## Crystals of space group Fd-3m that contain carbon: mean nearest-neighbour distance and density

Calculations with PBEsol in VASP 6.6.1 gave the mean nearest-neighbour distance and density of 9 crystals of space group Fd-3m that contain carbon, which are collected in the table.

```
crystal	mean nearest-neighbour distance (Å)	density (g/cm³)
Hf2CN	2.2715	13.5
ZrTaC2	2.2543	10.5
ZrHfC2	2.3135	9.8
Mo2C	2.1076	9.3
Nb2C	2.1676	7.9
NbVC2	2.1251	7.0
V2C	1.9965	5.9
RbOs2C6	2.1967	5.2
Ti2C	2.0887	4.6
```

The highest density in the table is that of Hf2CN, at 13.5 g/cm³, and the lowest is that of Ti2C, at 4.6 g/cm³. The data show that a larger mean nearest-neighbour distance is usually found alongside a higher density. An exception is found in Mo2C and RbOs2C6: the density of Mo2C is higher (9.3 g/cm³ against 5.2 g/cm³), but its mean nearest-neighbour distance of 2.1076 Å is smaller than the 2.1967 Å of RbOs2C6.